We use VASP to calculate, with r2SCAN, the maximum atomic spin moments of 12 crystals that contain oxygen. The table collects the results. The calculations start from crystal structures that PBE+U has already relaxed. The column of mean atomic mass needs no calculation. We read it off the formula.

```
crystal,max. spin moment of an atom (μB),mean atomic mass (u)
VNiPb2O6 (C2/m),1.7,62.00
YFeSi2O7 (C2),4.2,28.45
Ti3CrAg3O8 (R-3m),2.8,43.15
Mg3V8MnO16 (Cm),4.4,28.26
Zn3Fe4Co5O16 (P-4m2),4.1,34.65
Nb2NiHg2O8 (C2/c),1.7,59.51
Cs3CrCuO4 (Amm2),2.8,64.25
Ca4Mn2O7 (Cmce),3.5,29.40
K2MnO3 (Cmcm),2.7,30.19
Ba2Fe3AgO6 (Fmmm),3.6,53.84
KCaVO4 (Cmcm),0.0,27.73
LiScNi2O4 (P4/nmm),0.0,29.16
```

Splitting the table, we find a mean maximum atomic spin moment of 1.1 μB among the 3 crystals that contain nickel and 3.1 μB among the remaining ones. Across the table, the maximum atomic spin moment and the mean atomic mass vary without a clear pattern between them.